For 8 crystals of space group R-3c, the band gaps were computed with PBEsol, using SIESTA 5.4.2. The results are given in the table. Structural relaxation was done beforehand with r2SCAN. The mean atomic mass in the table is not a result of the calculations. It follows directly from the formula.

```
crystal	mean atomic mass (u)	band gap (eV)
GaBO3	26	4.07
V2O3	30	0.00
LiTaO3	47	3.14
Mo2O3	48	0.00
AlBO3	17	5.78
Sc2O3	28	4.11
InBO3	35	2.77
Hf3O	138	0.00
```

The band gap and the mean atomic mass tend to move in opposite directions here: a larger band gap usually comes with a lower mean atomic mass. LiTaO3 and V2O3 go against this trend. LiTaO3 has the larger band gap of the two (3.14 eV against 0.00 eV), yet its mean atomic mass (47 u) is higher than that of V2O3 (30 u). For AlBO3 5.78 eV, GaBO3 4.07 eV, InBO3 2.77 eV, where one element moves down its group and the rest is unchanged, the band gap decreases with each step.

One should expect band gaps from PBEsol to be smaller than measured band gaps.